Numerical results for point defects in crystals that contain titanium: change in volume per atom and distance to the site's neighbours

Listed below are 9 point defects in crystals that contain titanium with their change in volume per atom and distance to the site's neighbours, calculated in UPET 0.3.1 at the PET-MAD-S 1.6 level.

\begin{tabular}{lrrrr}
\hline
crystal & crystal structure & defect & change in volume (\%) & mean distance to neighbours (Å) \\
\hline
Ti2Si3Ge & C222 & 5.56\% Ga & 0.7 & 2.709 \\
HfTiSi2 & Pmn2\_1 & 25\% Zr & 0.6 & 2.757 \\
TiH2 & fluorite & F-doped, cell of 24 atoms & 3.9 & 2.049 \\
HfTiSi2Ge2 & F222 & 16.7\% W & -1.7 & 2.730 \\
Ti2AlNi2Sb & R3m & Y-doped, cell of 24 atoms & 3.2 & 2.841 \\
Ti8C5 & R-3m & N-doped, cell of 26 atoms & -0.9 & 2.150 \\
HfTiNbC3 & P3m1 & 8.33\% N & -0.3 & 2.283 \\
Zr2HfTi3N6 & Cm & 16.7\% S & 9.7 & 2.490 \\
Ti5Ga4 & P6\_3/mcm & Pb-doped, cell of 36 atoms & 2.1 & 2.900 \\
\hline
\end{tabular}

In the table, the change in volume per atom of Zr2HfTi3N6 with 16.7% S (9.7 %) is the largest, and that of HfTiSi2Ge2 with 16.7% W (-1.7 %) the smallest. Within this table, knowing the change in volume per atom of a crystal does not indicate its distance to the site's neighbours. Splitting the table gives 3 crystals that contain silicon, with a mean change in volume per atom of -0.1 %. The other crystals average 2.9 %.